# Computed values for point defects in crystals that contain nickel: outward shift of the neighbours and gap between filled and empty levels

We look at 8 point defects in crystals that contain nickel in this table. The columns hold the outward shift of the neighbours and gap between filled and empty levels. Every value was calculated with the unnamed code using r2SCAN+rVV10.

```
crystal      crystal structure                                             defect  mean outward shift of neighbours (Å)  gap between filled and empty levels (eV)
Mg6NiO8                  Fm-3m          O vacancy (6-fold site), cell of 59 atoms                                  0.15                                     0.000
MnNiF6                     R-3                       Ni vacancy, cell of 31 atoms                                  0.07                                     0.000
NiRuSiGe                  P2_1                Si-on-Ru antisite, cell of 32 atoms                                  0.00                                     0.000
NiO2                     P-3m1                        O vacancy, cell of 26 atoms                                 −0.01                                     0.713
ScNiSb            half-Heusler                Sb-on-Sc antisite, cell of 48 atoms                                 −0.01                                     0.337
NiWO4                     P2/c                 W-on-Ni antisite, cell of 24 atoms                                 −0.01                                     0.000
Zr3Ni3Sb4                I-43d                       Ni vacancy, cell of 39 atoms                                 −0.06                                     0.261
Rb4Ni3Pd3S8                 C2  Ni-on-Pd antisite (site 3 of 3), cell of 36 atoms                                 −0.13                                     1.124
```

Now compare outward shift of the neighbours and gap between filled and empty levels. Crystals with a larger outward shift of the neighbours mostly have a smaller gap between filled and empty levels. This is a tendency, not a strict rule. Not every pair follows the trend. For the O vacancy in NiO2 the outward shift of the neighbours is −0.01 Å and the gap between filled and empty levels is 0.713 eV. For the Ni vacancy in Zr3Ni3Sb4 they are −0.06 Å and 0.261 eV. So the O vacancy in NiO2 has the larger outward shift of the neighbours, but its gap between filled and empty levels is larger.